# Calculated density and minimum direct gap of crystals of space group I-42d

For 11 crystals of space group I-42d, the table gives density and minimum direct gap as calculated with AM05 in VASP 6.6.1.

| crystal | density (g/cm³) | minimum direct gap (eV) |
|---|---|---|
| SiO2 | 2.1 | 5.9 |
| LiPN2 | 2.9 | 4.6 |
| LiAlSe2 | 3.4 | 3.1 |
| GeS2 | 3.1 | 2.7 |
| AlAgS2 | 4.0 | 1.9 |
| SnSe2 | 4.6 | 1.4 |
| CaSiAs2 | 3.8 | 1.2 |
| MgSiAs2 | 3.6 | 1.1 |
| AgGaS2 | 4.8 | 1.0 |
| GaCuS2 | 4.5 | 0.9 |
| CdSiAs2 | 5.1 | 0.6 |

CdSiAs2 has the highest density, 5.1 g/cm³, and SiO2 the lowest, 2.1 g/cm³. Crystals with a larger minimum direct gap mostly have a lower density. Compare AlAgS2 with MgSiAs2: minimum direct gap 1.9 eV against 1.1 eV, density 4.0 g/cm³ against 3.6 g/cm³. The minimum direct gap of AlAgS2 is larger, and still its density is higher.